The following outward shift of the neighbours, maximum gap near the Fermi level and maximum shift of a host atom of 7 point defects in crystals that contain germanium were calculated with CP2K at the PBE level.

```
crystal,crystal structure,defect,mean outward shift of neighbours (Å),max. gap near the Fermi level (eV),max. shift of a host atom (Å)
Si3Ge,R3m,"Si-on-Ge antisite (site 1 of 2), cell of 32 atoms",-0.039,0.70,0.0
SiGe,Cm,"Ge-on-Si antisite (site 4 of 5), cell of 30 atoms",0.047,0.58,0.0
Si3Ge5,P3m1,"Ge-on-Si antisite (site 2 of 3), cell of 32 atoms",0.039,0.32,0.1
Ge3N4,P31c,"N vacancy (site 4 of 4), cell of 27 atoms",-0.079,1.24,0.1
Sc2GeTe4,I-4m2,"Sc vacancy (site 1 of 2), cell of 34 atoms",0.046,0.51,0.1
GeSnO4,Pnc2,"O vacancy (next to 2 Ge and 1 Sn), cell of 23 atoms",-0.019,1.08,0.3
SiGeO4,I-4,"Si vacancy, cell of 29 atoms",-0.205,3.02,0.9
```

The maximum gap near the Fermi level tends to run against the outward shift of the neighbours: a larger outward shift of the neighbours usually comes with a smaller maximum gap near the Fermi level. Compare the Ge-on-Si antisite in SiGe with the Ge-on-Si antisite in Si3Ge5: the outward shift of the neighbours is 0.047 Å against 0.039 Å, while the maximum gap near the Fermi level is 0.58 eV against 0.32 eV, so the maximum gap near the Fermi level of the Ge-on-Si antisite in SiGe is larger despite its larger outward shift of the neighbours. The maximum gaps near the Fermi level span 0.32 eV (the Ge-on-Si antisite in Si3Ge5) to 3.02 eV (the Si vacancy in SiGeO4).